### Calculated net spin moment per atom, volume per atom and density of crystals that contain molybdenum

For 6 crystals that contain molybdenum, the following table gives the net spin moment per atom, volume per atom and density as calculated with r2SCAN in VASP.

```
crystal            net moment per atom (μB)  volume per atom (Å³)  density (g/cm³)
Ni4WMo3O16 (C2)                         0.3                  10.5             6.32
Ba2CoMoO6 (Fm-3m)                       0.3                  13.1             6.67
TiAl3Co3Mo (R-3m)                       0.6                  13.5             6.19
Zr6HfMoO16 (I222)                       0.1                  14.1             5.28
NaMoF6 (Fm-3m)                          0.1                  17.7             2.73
K3MoF6 (Fm-3m)                          0.3                  18.2             2.98
```

The density is highest for Ba2CoMoO6, at 6.67 g/cm³, and lowest for NaMoF6, at 2.73 g/cm³. On the whole, the volume per atom falls as the density rises, with some exceptions. An exception is Ba2CoMoO6: its density of 6.67 g/cm³ is higher than that of Ni4WMo3O16 (6.32 g/cm³), while its volume per atom of 13.1 Å³ is larger than that of Ni4WMo3O16 (10.5 Å³). What makes Ba2CoMoO6 denser than Ni4WMo3O16 is the mass of its atoms, 53 u on average against 40 u. This more than compensates for the larger volume each atom occupies in Ba2CoMoO6. For the crystals that contain oxygen, 3 in number, the mean density is 6.09 g/cm³, while the remaining crystals average 3.97 g/cm³.